### Calculated maximum atomic spin moment and density of states at the Fermi level for crystals that contain manganese

For 7 crystals that contain manganese, we calculated the maximum atomic spin moment and density of states at the Fermi level with LDA, running FLEUR MaX-R8.1. Here is what came out. The crystal structures were relaxed beforehand with PBE. We did not calculate the mean atomic mass. It is simply worked out from the formula.

| crystal | structure | max. spin moment of an atom (μB) | mean atomic mass (u) | DOS at the Fermi level (states/eV per atom) |
|---|---|---|---|---|
| TaMn | Cmmm | 0.374 | 117.94 | 1.1 |
| NbMn | Cmmm | 0.472 | 73.92 | 1.2 |
| MnW | Cmmm | 1.329 | 119.39 | 0.9 |
| Mn3NiTe4 | C2/m | 3.670 | 91.74 | 0.6 |
| MnS | NiAs type | 3.705 | 43.50 | 0.1 |
| Mn3CrTe4 | C2/m | 3.850 | 90.90 | 0.5 |
| MnCd3O4 | Pm-3m | 4.432 | 57.02 | 0.1 |

As a rough rule here, the larger the maximum atomic spin moment, the lower the density of states at the Fermi level. A case that breaks the pattern is NbMn next to TaMn. Its maximum atomic spin moment is larger, 0.472 μB compared with 0.374 μB, and still its density of states at the Fermi level is higher, 1.2 states/eV per atom compared with 1.1 states/eV per atom. The maximum atomic spin moment barely separates Mn3NiTe4 from MnS, at 3.670 μB and 3.705 μB, while the density of states at the Fermi level does, at 0.6 states/eV per atom and 0.1 states/eV per atom.